For 13 point defects in crystals that contain oxygen, the maximum gap near the Fermi level, distance to the site's neighbours and change in volume per atom given below were calculated with BEEF-vdW in VASP 6.6.1.

| crystal | crystal structure | defect | max. gap near the Fermi level (eV) | mean distance to neighbours (Å) | change in volume (%) |
|---|---|---|---|---|---|
| SrTiO3 | I4/mcm | Ag-doped, cell of 40 atoms | 1.0 | 2.09 | 1.49 |
| SnO2 | Pbcn | H-doped, cell of 24 atoms | 1.4 | 2.22 | 2.50 |
| MgO | rock salt | Se-doped, cell of 54 atoms | 1.9 | 2.32 | 2.71 |
| GaInO3 | P6_3/mmc | Ni-doped, cell of 40 atoms | 0.3 | 1.95 | -0.25 |
| WO3 | P4/nmm | 25% Bi | 0.6 | 2.08 | 4.61 |
| ZnSiO3 | R-3 | In-doped, cell of 40 atoms | 2.9 | 2.13 | 3.96 |
| LiTaO3 | R3c | 25% Ga | 3.6 | 2.01 | -0.31 |
| TiO2 | I4_1/amd | Pd-doped, cell of 30 atoms | 1.5 | 2.02 | 0.84 |
| Y2Si2O7 | C2/m | Sc-doped, cell of 33 atoms | 4.8 | 2.15 | -2.21 |
| MgAl2O4 | Cmcm | Se-doped, cell of 70 atoms | 3.3 | 2.29 | 3.39 |
| ZnO | wurtzite | Te-doped, cell of 36 atoms | 1.1 | 2.37 | 3.47 |
| LaGaO3 | R-3c | Al-doped, cell of 40 atoms | 3.5 | 1.94 | -1.10 |
| Ba3SiO5 | I4/mcm | Se-doped, cell of 36 atoms | 3.7 | 2.25 | 6.07 |

Among these crystals, the maximum gap near the Fermi level is largest for Sc-doped Y2Si2O7 (4.8 eV) and smallest for Ni-doped GaInO3 (0.3 eV). The change in volume per atom and the maximum gap near the Fermi level show no clear relation in this table. A mean maximum gap near the Fermi level of 3.8 eV is found for the 3 crystals that contain silicon, compared with 1.8 eV for all others.